For 9 crystals of space group Pmm2 we calculated the estimated Vickers hardness and lattice parameter a with PET-OMAD-S in UPET, and the results are in the table below.

| crystal | estimated Vickers hardness (GPa) | a (Å) |
|---|---|---|
| In2SbAs | 3.09 | 4.45 |
| In4Sb3P | 3.09 | 4.48 |
| In6Sb3AsP2 | 3.31 | 4.40 |
| Ga4Sb3P | 4.46 | 4.19 |
| Al6Sb3AsP2 | 4.82 | 4.13 |
| Ga6Sb3AsP2 | 4.89 | 4.10 |
| Al2Ga2SbAs3 | 5.21 | 4.09 |
| Ga4SbAs2N | 5.30 | 3.84 |
| GeSn6C5 | 9.81 | 3.61 |

Down the group, the estimated Vickers hardness moves back and forth rather than steadily: Al6Sb3AsP2 4.82 GPa, Ga6Sb3AsP2 4.89 GPa, In6Sb3AsP2 3.31 GPa. There is a rough trend that the estimated Vickers hardness is lower where the lattice parameter a is larger. The mean estimated Vickers hardness is 3.16 GPa for the 3 crystals that contain indium and 5.75 GPa for all other crystals in the table.

Keep in mind that these calculations say nothing about whether every crystal here can be made. Some are known only on paper.